For 10 crystals that contain niobium, the table gives the densities calculated with PBE in VASP. The mean atomic mass is not a calculated result but follows from the formula.

```
crystal     structure  density (g/cm³)  mean atomic mass (u)
NbP4           P4/mmm            4.297                  43.4
Nb2SbAsO10         Pm            4.765                  38.7
Nb3Al4C6         R-3m            5.155                  35.3
ScNb            P-6m2            5.369                  68.9
Nb2NiSe6     P4_2/mnm            5.935                  79.8
HfNbPb2O6        Pmm2            9.192                  78.2
TaNb2C3            Cm            9.591                  67.1
Nb2WMo3          P3m1           11.017                 109.6
TaNbN2           Imm2           11.458                  75.5
Ta5NbC2N4        Imm2           12.658                  89.8
```

The highest density in the table belongs to Ta5NbC2N4 (12.658 g/cm³), the lowest to NbP4 (4.297 g/cm³). In most cases, the crystals whose density is higher also have a higher mean atomic mass. Compared with NbP4, Nb3Al4C6 has the higher density (5.155 g/cm³ against 4.297 g/cm³), yet its mean atomic mass, at 35.3 u against 43.4 u, is lower. NbP4 has heavier atoms than Nb3Al4C6, yet it is less dense. The reason is the volume per atom, 16.76 Å³ for NbP4 against 11.37 Å³ for Nb3Al4C6, since density equals mean atomic mass over volume per atom. Of the crystals in the table, 3 contain tantalum. Their mean density is 11.236 g/cm³, while the remaining ones average 6.533 g/cm³.